A survey of point defects in crystals that contain silicon by calculated defect formation energy and density of states near the Fermi level

Calculations with r2SCAN in GPAW supply the defect formation energy and density of states near the Fermi level of the 8 point defects in crystals that contain silicon gathered in the following table.

```
crystal    crystal structure                                            defect  defect formation energy (eV)  DOS within 0.4 eV of the Fermi level (states/eV per atom)
Si4GeC3                 Pmm2                      Ge vacancy, cell of 31 atoms                        −0.286                                                       0.06
Si2GeSnC2               P3m1               Si-on-Sn antisite, cell of 24 atoms                        −0.902                                                       0.10
Si3C                    R-3m       Si vacancy (next to 4 Si), cell of 31 atoms                         0.015                                                       0.14
Si4Ge3C                  R3m        Ge vacancy (site 2 of 3), cell of 31 atoms                         3.026                                                       0.15
MoSi2C3                 P3m1  C-on-Mo antisite (site 1 of 2), cell of 48 atoms                         2.422                                                       0.24
TiTaSi4               P2_1/m                      Ti vacancy, cell of 23 atoms                         1.967                                                       0.28
Si3Ge                   R-3m               Si-on-Ge antisite, cell of 32 atoms                         2.922                                                       0.44
TiSi                    Pnma                 Ti interstitial, cell of 33 atoms                         5.571                                                       0.47
```

A higher density of states near the Fermi level is, for the most part, accompanied by a higher defect formation energy. An exception appears with the Ti vacancy in TiTaSi4 and the Ge vacancy in Si4Ge3C. Although the Ti vacancy in TiTaSi4 has the higher density of states near the Fermi level (0.28 states/eV per atom against 0.15 states/eV per atom), its defect formation energy of 1.967 eV is lower than the 3.026 eV of the Ge vacancy in Si4Ge3C. Here the defects carry no charge, and their energies assume exchange of atoms with the pure elements.